We ran SevenNet-l3i5 calculations in SevenNet for 10 films with (11-20) faces and report their surface energy and mean nearest-neighbour distance in the following table.

```
crystal,crystal structure,film,surface energy (J/m²),mean nearest-neighbour distance (Å)
HgZnTe2(11-20),P3m1,6.8 Å,0.108,2.68
ZnTe(11-20),wurtzite,8.7 Å,0.189,2.62
MgBeSe2(11-20),P3m1,5.8 Å,0.305,2.28
InAs(11-20),wurtzite,4.4 Å,0.368,2.65
NaCrSe2(11-20),R-3m,3.7 Å,0.432,2.55
In3As2P(11-20),P3m1,6.4 Å,0.483,2.63
MgZn3O4(11-20),P3m1,8.2 Å,0.996,1.95
InN(11-20),wurtzite,3.6 Å,0.999,2.07
FeNiPt(11-20),P3m1,6.7 Å,1.440,2.36
AlGa2N3(11-20),P3m1,4.8 Å,1.888,1.87
```

Of all entries, HgZnTe2(11-20) has the largest mean nearest-neighbour distance (2.68 Å), while AlGa2N3(11-20) has the smallest (1.87 Å). In most cases, the crystal with the larger mean nearest-neighbour distance has the lower surface energy. Compare In3As2P(11-20) and MgBeSe2(11-20): In3As2P(11-20) has a larger mean nearest-neighbour distance, 2.63 Å against 2.28 Å, and still its surface energy of 0.483 J/m² is higher than the 0.305 J/m² of MgBeSe2(11-20). The tendency also fails for InAs(11-20) and ZnTe(11-20). Although the mean nearest-neighbour distance of InAs(11-20) (2.65 Å) is larger than that of ZnTe(11-20) (2.62 Å), the surface energy of InAs(11-20) (0.368 J/m²) is higher than that of ZnTe(11-20) (0.189 J/m²).